Calculated ionisation energy, electron affinity and band gap for films that contain selenium

The table below lists the ionisation energy, electron affinity and band gap of 7 films that contain selenium, all calculated with revPBE+D3(BJ) in GPAW 26.7.0. Before these calculations, all structures were relaxed with PBEsol.

| crystal | crystal structure | film | ionisation energy (eV) | electron affinity (eV) | band gap (eV) |
|---|---|---|---|---|---|
| MgZnSe2(11-20) | – | 10 Å, Se at the surface | 5.86 | 3.4 | 2.4 |
| Cd4Se3S(010) | Cm | 4.3 Å | 5.80 | 3.3 | 2.5 |
| MgCdSe2(11-20) | R3m | 6.4 Å | 5.75 | 3.6 | 2.2 |
| Mg5Zn5Te4Se6(11-20) | – | 10 Å, Te at the surface | 5.65 | 3.2 | 2.4 |
| HgCdSe2(11-20) | P3m1 | 8.7 Å | 5.51 | 4.3 | 1.2 |
| Mg5Zn5Se6O4(11-20) | – | 10 Å, O at the surface | 5.23 | 3.4 | 1.9 |
| Bi2SeO2(101) | I4/mmm | 3.7 Å | 4.68 | 3.0 | 1.6 |

Of all entries, MgZnSe2(11-20) shows the highest ionisation energy (5.86 eV). At the other end stands Bi2SeO2(101), with 4.68 eV. A higher ionisation energy usually goes with a larger band gap in this table. MgZnSe2(11-20) and Cd4Se3S(010) run counter to this tendency. MgZnSe2(11-20) has the higher ionisation energy of the two, 5.86 eV against 5.80 eV, but a smaller band gap, 2.4 eV against 2.5 eV.